**Table: maximum zone-centre phonon frequency without LO shift, density and minimum optical phonon frequency of elemental crystals**

Calculated maximum zone-centre phonon frequency without LO shift, density and minimum optical phonon frequency for 18 elemental crystals are tabulated here. Method: PET-OMAD-S, program: UPET.

| crystal | structure | max. phonon at Γ, no LO shift (cm⁻¹) | density (g/cm³) | min. optical phonon at Γ (cm⁻¹) |
|---|---|---|---|---|
| Os | hcp | 224.9 | 22.766 | 168.18 |
| Ir | hcp | 202.1 | 22.736 | 126.93 |
| Pd | P6_3/mmc | 228.7 | 12.130 | 51.84 |
| Pb | hcp | 60.8 | 11.470 | 20.99 |
| Bi | I4_1/amd | 74.4 | 10.732 | 29.44 |
| Fe | hcp | 296.7 | 9.450 | 248.45 |
| Cu | P6_3/mmc | 256.0 | 9.316 | 77.40 |
| Cd | hcp | 101.9 | 8.904 | 31.75 |
| In | P6_3/mmc | 112.0 | 7.435 | 19.52 |
| Sn | I4_1/amd | 130.1 | 7.361 | 40.87 |
| Ge | I4_1/amd | 171.5 | 6.585 | 75.83 |
| Sn | Ia-3 | 174.5 | 6.295 | 18.56 |
| C | Ia-3 | 1322.7 | 3.623 | 812.71 |
| P | R-3m | 307.1 | 3.445 | 237.22 |
| Si | I4_1/amd | 341.1 | 3.100 | 139.30 |
| Sr | hcp | 97.3 | 2.792 | 42.08 |
| Al | P6_3/mmc | 315.1 | 2.759 | 98.45 |
| Mg | hcp | 250.5 | 1.801 | 127.12 |

The maximum zone-centre phonon frequency without LO shift spans 60.8 cm⁻¹ (Pb) to 1322.7 cm⁻¹ (C). Crystals with a higher maximum zone-centre phonon frequency without LO shift mostly have a higher minimum optical phonon frequency.

Not every pair follows this. For Sn (Ia-3) the maximum zone-centre phonon frequency without LO shift is 174.5 cm⁻¹, for Sr it is 97.3 cm⁻¹, yet the minimum optical phonon frequency of Sn (Ia-3), at 18.56 cm⁻¹, is lower than the 42.08 cm⁻¹ of Sr. Os and Al give one more exception. Although the maximum zone-centre phonon frequency without LO shift of Al is higher (315.1 cm⁻¹ compared with 224.9 cm⁻¹), the minimum optical phonon frequency of Al is lower: 98.45 cm⁻¹ compared with 168.18 cm⁻¹ for Os.